Minimum direct gaps for a set of crystals of 5 elements

The following table contains calculated values of the minimum direct gaps for 10 crystals of 5 elements. The calculations were carried out in Quantum ESPRESSO 7.5 with revPBE. The structures used here were obtained beforehand by relaxation with PBEsol. The mean atomic mass is determined by the formula alone and does not come from the calculations.

| crystal | structure | mean atomic mass (u) | minimum direct gap (eV) |
|---|---|---|---|
| CaLiSiHO4 | P2_1 | 17.51 | 5.58 |
| CaLiSnHO4 | P2_1 | 28.84 | 2.95 |
| BaAlBO3F2 | P-62c | 32.64 | 6.81 |
| BaAlPO3F2 | P-62c | 35.16 | 0.51 |
| BaAlGaO3F2 | P-62c | 40.00 | 4.33 |
| SrLi2TaNbO7 | Cmmm | 40.61 | 1.97 |
| BaAlAsO3F2 | P-62c | 40.65 | 2.58 |
| YScGaInN4 | P2/m | 46.80 | 0.34 |
| YBiSbBrO4 | I4/mmm | 70.44 | 1.68 |
| Cs2CdSnBr5Cl | Amm2 | 93.19 | 1.63 |

- A larger minimum direct gap tends to go with a lower mean atomic mass in this table.
- BaAlAsO3F2 and BaAlPO3F2 run against this tendency. Although BaAlAsO3F2 has the larger minimum direct gap (2.58 eV, compared with 0.51 eV for BaAlPO3F2), its mean atomic mass of 40.65 u is higher than the 35.16 u of BaAlPO3F2.
- A further exception is given by Cs2CdSnBr5Cl and YScGaInN4. The larger minimum direct gap is found for Cs2CdSnBr5Cl (1.63 eV against 0.34 eV), yet its mean atomic mass (93.19 u) is higher than that of YScGaInN4 (46.80 u).
- BaAlBO3F2 is found to have the largest minimum direct gap in the table (6.81 eV), while YScGaInN4 has the smallest (0.34 eV).

Whether each of these crystals can actually be made is not established by such calculations. Some are known only on paper.